Below are 10 crystals that contain zinc with their elastic constant C44, formation energy and mean nearest-neighbour distance. The values come from calculations with SevenNet-l3i5, run in SevenNet 0.13.0.

| crystal | C44 (GPa) | formation energy (eV/atom) | mean nearest-neighbour distance (Å) |
|---|---|---|---|
| Zr2TiZn (R-3m) | 7 | -0.0836 | 2.9491 |
| ZnSnAs2 (I-42d) | 23 | -0.1952 | 2.5406 |
| Zn2AuPtGe2 (R-3m) | 5 | -0.2673 | 2.6130 |
| ZnTe (P6_422) | 20 | -0.3319 | 2.7162 |
| ErZnPb (half-Heusler) | 13 | -0.3402 | 2.8770 |
| ZnHgS2 (P3m1) | 17 | -0.4346 | 2.4248 |
| ZnPbSe2 (R-3m) | 16 | -0.4582 | 2.8178 |
| MgZn2SeS2 (P3m1) | 16 | -0.9702 | 2.3891 |
| ZnCd2F6 (P-3m1) | 43 | -2.2138 | 2.2504 |
| MgSc4ZnO8 (F-43m) | 81 | -3.0945 | 2.0678 |

The elastic constant C44 is highest for MgSc4ZnO8 (81 GPa) and lowest for Zn2AuPtGe2 (5 GPa). Crystals with a higher elastic constant C44 mostly have a smaller mean nearest-neighbour distance. Compare ZnTe and MgZn2SeS2. ZnTe has a higher elastic constant C44, 20 GPa against 16 GPa. Yet its mean nearest-neighbour distance is larger, 2.7162 Å against 2.3891 Å. Compare also ErZnPb with Zn2AuPtGe2. ErZnPb has the higher elastic constant C44 of the two (13 GPa and 5 GPa). Even so, the mean nearest-neighbour distance of ErZnPb is larger: 2.8770 Å, against 2.6130 Å for Zn2AuPtGe2.